This table holds the band gap and effective electron mass of 10 crystals of space group Pmm2. The numbers come from SCAN calculations run in VASP 6.6.1. The crystal structures were relaxed beforehand with another method, PBEsol. No calculation is needed for the mean atomic mass. The formula gives it.

<table>
<tr><th>crystal</th><th>band gap (eV)</th><th>electron mass (mₑ)</th><th>mean atomic mass (u)</th></tr>
<tr><td>AlGaSbP</td><td>0.5</td><td>0.159</td><td>62</td></tr>
<tr><td>Al5InSb2As4</td><td>0.8</td><td>0.164</td><td>66</td></tr>
<tr><td>Sr2HfPbO6</td><td>1.2</td><td>0.263</td><td>66</td></tr>
<tr><td>Ba2ScTaO6</td><td>1.5</td><td>0.507</td><td>60</td></tr>
<tr><td>KCuAgI3</td><td>2.0</td><td>0.233</td><td>99</td></tr>
<tr><td>Ti2SnPb3O9</td><td>2.5</td><td>0.598</td><td>65</td></tr>
<tr><td>Sr2HfTiO6</td><td>2.8</td><td>1.562</td><td>50</td></tr>
<tr><td>KNaAgI3</td><td>2.8</td><td>0.297</td><td>92</td></tr>
<tr><td>Sr2ZrSnO6</td><td>3.3</td><td>0.335</td><td>48</td></tr>
<tr><td>NaZn2TlF6</td><td>4.4</td><td>0.608</td><td>47</td></tr>
</table>

Compare the band gap and effective electron mass columns. Mostly, where the band gap is larger, the effective electron mass is larger too. Compare KNaAgI3 (band gap 2.8 eV, effective electron mass 0.297 mₑ) with Ba2ScTaO6 (band gap 1.5 eV, effective electron mass 0.507 mₑ). KNaAgI3 has the larger band gap, yet the smaller effective electron mass. Compare Sr2ZrSnO6 with Ti2SnPb3O9 as well. The band gap is 3.3 eV for Sr2ZrSnO6 and 2.5 eV for Ti2SnPb3O9. So Sr2ZrSnO6 has the larger band gap. But the effective electron mass of Sr2ZrSnO6 (0.335 mₑ) is smaller than that of Ti2SnPb3O9 (0.598 mₑ). This is a further exception. Group the crystals by whether they contain oxygen. The 5 that do have a mean effective electron mass of 0.653 mₑ. Those that do not have a mean of 0.292 mₑ.